# Calculated formation energy, lattice parameter c and volume per atom of crystals of space group Pnnm

This table collects the formation energy, lattice parameter c and volume per atom of 11 crystals of space group Pnnm. The values come from PBE calculations carried out in CP2K.

```
crystal  formation energy (eV/atom)  c (Å)  volume per atom (Å³)
PtAs2                       −0.4602   3.91                  19.3
PtGe2                       −0.3288   3.03                  18.5
CoAs2                       −0.2582   3.12                  15.8
NiAs2                       −0.2328   3.60                  16.9
IrTe2                       −0.1632   4.14                  25.3
CuS2                        −0.1358   3.63                  16.8
MgB2C2                      −0.0990   2.78                   9.5
CoSb2                       −0.0519   3.43                  21.0
Co2C                         0.1321   2.88                   9.1
MgSi2B2                      0.1890   3.41                  14.0
MgGe2B2                      0.3644   3.55                  16.4
```

The lattice parameter c ranges from 2.78 Å for MgB2C2 to 4.14 Å for IrTe2. Where the volume per atom is larger, the lattice parameter c is mostly larger too. PtGe2 and MgGe2B2 depart from this. PtGe2 has the larger volume per atom (18.5 Å³ against 16.4 Å³), yet its lattice parameter c is smaller (3.03 Å against 3.55 Å). A further exception is CoSb2, which has a larger volume per atom than CuS2 (21.0 Å³ against 16.8 Å³), yet its lattice parameter c is smaller: 3.43 Å against 3.63 Å.